The following table holds the elastic constant C33, effective electron mass and Debye temperature of 9 crystals that contain barium. Each value was obtained from a PBEsol calculation in VASP 6.6.1.

| crystal | structure | C33 (GPa) | electron mass (mₑ) | elastic Debye temperature (K) |
|---|---|---|---|---|
| BaAg2S2 | P-3m1 | 104.5 | 0.16 | 215.11 |
| BaLiSb | P-6m2 | 64.2 | 0.14 | 224.67 |
| BaMg2Sb2 | P-3m1 | 68.2 | 0.32 | 249.33 |
| BaCaHf2O6 | P4/mmm | 365.3 | 0.47 | 489.57 |
| BaCu2O2 | I4_1/amd | 167.9 | 0.34 | 251.35 |
| BaTaNO2 | P4mm | 152.3 | 0.45 | 461.20 |
| BaO | NiAs type | 172.3 | 0.53 | 267.03 |
| BaSr2Ti3O9 | P-3m1 | 338.8 | 0.55 | 661.00 |
| BaTaSbO6 | P312 | 94.4 | 0.55 | 331.56 |

The 6 crystals that contain oxygen have a mean effective electron mass of 0.48 mₑ. The others average 0.21 mₑ. The Debye temperature broadly follows the effective electron mass. One exception is BaO. Its effective electron mass of 0.53 mₑ exceeds the 0.45 mₑ of BaTaNO2, but its Debye temperature (267.03 K) is lower than that of BaTaNO2 (461.20 K).